### Calculated maximum shift of a host atom, outward shift of the neighbours and density of states near the Fermi level for germanium vacancies in crystals that contain germanium

The table below lists 17 germanium vacancies in crystals that contain germanium. For each crystal it gives the maximum shift of a host atom, outward shift of the neighbours and density of states near the Fermi level. All values were calculated with PBEsol in the unnamed code.

\begin{tabular}{lrrrrr}
\hline
crystal & crystal structure & defect & max. shift of a host atom (Å) & mean outward shift of neighbours (Å) & DOS within 0.4 eV of the Fermi level (states/eV per atom) \\
\hline
Ag2GeO3 & Pmmn & Ge vacancy, cell of 23 atoms & 0.49 & 0.348 & 0.43 \\
Sr2Ni2SiGe & Pmm2 & Ge vacancy, cell of 23 atoms & 0.27 & 0.244 & 0.73 \\
ZnNi2Ge & Heusler & Ge vacancy, cell of 31 atoms & 0.10 & 0.055 & 0.54 \\
PdGe & Pnma & Ge vacancy, cell of 31 atoms & 0.11 & -0.016 & 0.30 \\
Ti5Ge3 & P6\_3/mcm & Ge vacancy, cell of 31 atoms & 0.17 & -0.019 & 0.86 \\
CoNi3Si3Ge & Pm & Ge vacancy, cell of 31 atoms & 0.13 & -0.043 & 0.38 \\
TiNbGe4 & F222 & Ge vacancy (14-fold site), cell of 35 atoms & 0.25 & -0.059 & 0.36 \\
WSiGe & Cm & Ge vacancy (next to 2 Ge, 3 Si and 5 W), cell of 35 atoms & 0.20 & -0.059 & 0.30 \\
NiPd2RuGe2 & P-4m2 & Ge vacancy, cell of 23 atoms & 0.47 & -0.065 & 0.71 \\
HfZn2Ge & P4/mmm & Ge vacancy, cell of 31 atoms & 0.14 & -0.069 & 0.33 \\
Ge & R-3 & Ge vacancy (site 2 of 2), cell of 31 atoms & 0.73 & -0.102 & 0.23 \\
SiGe6Sn & R3m & Ge vacancy (site 6 of 6), cell of 31 atoms & 0.68 & -0.259 & 0.19 \\
Ge9Sn & R3m & Ge vacancy (site 6 of 9), cell of 29 atoms & 0.52 & -0.368 & 0.23 \\
Ge11Sn5 & Pmm2 & Ge vacancy (site 4 of 7), cell of 31 atoms & 0.72 & -0.478 & 0.22 \\
SiGe3Sn4 & Pm & Ge vacancy (site 3 of 3), cell of 31 atoms & 0.62 & -0.479 & 0.26 \\
Si4Ge3C & P-42m & Ge vacancy (site 2 of 2), −3\% biaxial strain in the (001) plane, cell of 31 atoms & 0.61 & -0.552 & 0.26 \\
Ge3Sn & P3m1 & Ge vacancy (next to 4 Ge), cell of 35 atoms & 2.04 & -0.580 & 0.20 \\
\hline
\end{tabular}

The outward shift of the neighbours and the maximum shift of a host atom tend to move in opposite directions. Where the outward shift of the neighbours is larger, the maximum shift of a host atom is usually smaller. A few crystals may not follow this. Not every crystal follows this trend. Compare the Ge vacancy in Ag2GeO3 with the Ge vacancy in HfZn2Ge. The Ge vacancy in Ag2GeO3 has the larger outward shift of the neighbours of the two, 0.348 Å against -0.069 Å. Yet its maximum shift of a host atom is larger, 0.49 Å against 0.14 Å.

The Ge vacancy in Sr2Ni2SiGe and the Ge vacancy in CoNi3Si3Ge give a further exception. Look first at the outward shift of the neighbours. The Ge vacancy in Sr2Ni2SiGe has 0.244 Å, and the Ge vacancy in CoNi3Si3Ge has -0.043 Å. Now look at the maximum shift of a host atom. The Ge vacancy in Sr2Ni2SiGe has 0.27 Å, and the Ge vacancy in CoNi3Si3Ge has 0.13 Å. So the maximum shift of a host atom of the Ge vacancy in Sr2Ni2SiGe is larger, even though its outward shift of the neighbours is larger. The maximum shift of a host atom is largest for the Ge vacancy in Ge3Sn. Its value is 2.04 Å. The maximum shift of a host atom is smallest for the Ge vacancy in ZnNi2Ge. Its value is 0.10 Å. The table contains 5 crystals that contain tin. For these, the mean maximum shift of a host atom comes to 0.92 Å. For all others it comes to 0.31 Å.